Surface energy and work function for films with (110) faces that contain palladium

Calculations with PBE in Quantum ESPRESSO 7.5 gave the surface energy and work function shown here. The set covers 16 films with (110) faces that contain palladium.

```
crystal        crystal structure    film  surface energy (J/m²)  work function (eV)
YPdGe(110)          half-Heusler   9.1 Å                   0.99               3.250
TiPd(110)                   Pmma   9.6 Å                   1.77               4.095
Ti2ZnPd(110)                P4mm   4.5 Å                   1.54               4.199
LiPd2Sb(110)             Heusler  11.3 Å                   0.71               4.212
HfPd2(110)                I4/mmm   9.7 Å                   1.46               4.299
FePd(110)                 P4/mmm   9.6 Å                   1.80               4.528
MnCo2Pd(110)                P4mm   5.8 Å                   1.86               4.568
Al2AgPd(110)             Heusler   4.4 Å                   0.82               4.569
Pd2SiGe(110)              P4/mmm   6.5 Å                   0.65               4.622
NiPdSiGe(110)               Pmm2   4.7 Å                   0.68               4.660
Fe2CoPd(110)              P4/mmm   7.8 Å                   2.00               4.663
AlPd(110)              CsCl type   8.7 Å                   1.16               4.760
Pd(110)                      fcc  11.1 Å                   1.67               4.776
Co2Pd(110)                I4/mmm   9.4 Å                   1.91               4.787
InAuPdPt(110)               Pmm2   9.5 Å                   0.88               4.822
NiPdPt2(110)                Pmmm   4.5 Å                   1.54               5.350
```

The surface energy gives no useful guide to the work function for these crystals. Top of the range in surface energy: Fe2CoPd(110), 2.00 J/m². Bottom: Pd2SiGe(110), 0.65 J/m². The 3 crystals that contain cobalt have a mean surface energy of 1.92 J/m². The rest average 1.21 J/m².